We calculated the change in volume per atom and distance to the site's neighbours of 9 point defects in crystals that contain germanium. The method was PET-OMat-S, and the program was UPET 0.3.1. The results are in the table.

```
crystal   crystal structure                                              defect  change in volume (%)  mean distance to neighbours (Å)
Si8GeSn                 R3m                          Ga-doped, cell of 40 atoms                 −1.17                             2.39
SiGe6Sn                P3m1                          Ga-doped, cell of 32 atoms                  0.55                             2.49
SiGe2                  P3m1                                            8.33% Ga                  0.61                             2.45
Zr4Ge3Sn               P3m1  8.33% Sb, +2.4% biaxial strain in the (0001) plane                  0.87                             2.86
Ni4Si3Ge               Pmm2                                            8.33% As                  1.25                             2.55
SiGe3                  P3m1                          In-doped, cell of 32 atoms                  1.75                             2.56
Si5Ge3                P-43m                                              20% Sb                  9.19                             2.65
Ge5C3                    Cm                                            16.7% As                  9.74                             2.04
Si6GeC5                P31m                                            16.7% Bi                 11.35                             2.42
```

We looked for a link between change in volume per atom and distance to the site's neighbours. The table showed none that was clear. The distance to the site's neighbours was largest for Zr4Ge3Sn with 8.33% Sb (2.86 Å) and smallest for Ge5C3 with 16.7% As (2.04 Å).